# Crystals that contain fluorine: minimum direct gaps

For 6 crystals that contain fluorine, the minimum direct gaps were computed at the WC level in Elk 10.4.9 and are listed here. The structures used here had been relaxed beforehand with r2SCAN. The column for mean atomic mass came from the formula alone, not from the calculations.

| crystal | structure | mean atomic mass (u) | minimum direct gap (eV) |
|---|---|---|---|
| CaF2 | P-62m | 26.0 | 7.0 |
| CsMgF3 | cubic perovskite | 42.8 | 6.8 |
| SrF2 | P-62m | 41.9 | 6.8 |
| BiF3 | Fm-3m | 66.5 | 4.2 |
| BaF2 | P-62m | 58.4 | 6.3 |
| BaClF | P4/nmm | 63.9 | 5.3 |

There was a general trend in the table for the mean atomic mass to be lower when the minimum direct gap was larger. At the top of the range for minimum direct gap was CaF2 with 7.0 eV. At the bottom was BiF3 with 4.2 eV. In the series CaF2 7.0 eV, SrF2 6.8 eV, BaF2 6.3 eV, where one element moved down its group, the minimum direct gap decreased at every step.